# Maximum zone-centre phonon frequency without LO shift, mean nearest-neighbour distance and minimum optical phonon frequency of crystals with the fluorite structure

For 8 crystals with the fluorite structure, maximum zone-centre phonon frequency without LO shift, mean nearest-neighbour distance and minimum optical phonon frequency were computed. The method was MACE-MPA-0, and the program was MACE 0.3.16. The table shows the results. Unlike the other values, the mean atomic mass is fixed by the formula.

```
crystal,"max. phonon at Γ, no LO shift (cm⁻¹)",mean nearest-neighbour distance (Å),min. optical phonon at Γ (cm⁻¹),mean atomic mass (u)
CeO2,410,2.3649,242.12,57.4
NiMo2,136,2.4841,130.09,83.5
CaF2,288,2.3958,209.62,26.0
YH2,1108,2.2609,890.31,30.3
VH2,1332,1.8239,1162.68,17.7
TiF2,324,2.2521,215.28,28.6
ScH2,1226,2.0631,991.78,15.7
TiO2,551,2.0919,147.65,26.6
```

Where the maximum zone-centre phonon frequency without LO shift is higher, the mean nearest-neighbour distance is mostly smaller. Compare CeO2 and TiF2. For CeO2, the maximum zone-centre phonon frequency without LO shift is 410 cm⁻¹, for TiF2 it is 324 cm⁻¹. So the maximum zone-centre phonon frequency without LO shift of CeO2 is higher. But the mean nearest-neighbour distance of CeO2, 2.3649 Å, is larger than that of TiF2, 2.2521 Å. The mean nearest-neighbour distance is largest for NiMo2 (2.4841 Å) and smallest for VH2 (1.8239 Å).